Net spin moment per atom and lattice parameter b of crystals of space group P2/m that contain arsenic, calculated values

I computed the net spin moment per atom and lattice parameter b for 7 crystals of space group P2/m that contain arsenic with PBEsol, using the unnamed code, and collect the results in the following table.

```
crystal    net moment per atom (μB)  b (Å)
Cr3FeAs4                      0.996   3.60
MnCr3As4                      1.155   3.58
NbVAs2Cl2                     0.000   3.27
CrMoAs4                       0.000   2.99
Cr3MoAs4                      0.890   3.56
Cr3CoAs4                      0.850   3.56
Cr3RuAs4                      0.930   3.66
```

- In most cases, the crystal with the larger net spin moment per atom also has the larger lattice parameter b.
- Not every pair follows this. For MnCr3As4 the net spin moment per atom is 1.155 μB and for Cr3RuAs4 it is 0.930 μB, so MnCr3As4 has the larger net spin moment per atom, yet the lattice parameter b of MnCr3As4, 3.58 Å, is smaller than that of Cr3RuAs4, 3.66 Å.
- In this table Cr3RuAs4 has the largest lattice parameter b, 3.66 Å, and CrMoAs4 the smallest, 2.99 Å.